We use SevenNet with SevenNet-0 to calculate the shear modulus and mean nearest-neighbour distance of 8 crystals that contain magnesium. The table shows the results.

```
crystal            structure  shear modulus (GPa)  mean nearest-neighbour distance (Å)
KMgF3       cubic perovskite                43.22                                2.195
MgSiGeSnN4                P1                49.87                                1.907
Mg6CdSn               P4/mmm                 6.79                                3.137
MgAl2O4                  R3m                93.40                                1.881
Li2Mg2PN                 R3m                46.37                                2.270
MgCuO2                  P3m1                22.19                                1.974
Mg2Ag                 I4/mmm                15.37                                2.877
Sr2MgSb2              Cmc2_1                12.25                                3.067
```

Of all the crystals here, MgAl2O4 shows the highest shear modulus, at 93.40 GPa, while Mg6CdSn shows the lowest shear modulus, at 6.79 GPa. Most crystals follow one pattern here: the larger the mean nearest-neighbour distance, the lower the shear modulus. The trend breaks for Li2Mg2PN and MgCuO2. Although the mean nearest-neighbour distance of Li2Mg2PN is larger (2.270 Å, compared with 1.974 Å for MgCuO2), the shear modulus of Li2Mg2PN is higher (46.37 GPa, compared with 22.19 GPa). With a mean nearest-neighbour distance of 1.907 Å for MgSiGeSnN4 and 1.881 Å for MgAl2O4, the two crystals are almost equal in this respect, yet the shear modulus is 49.87 GPa for MgSiGeSnN4 and 93.40 GPa for MgAl2O4.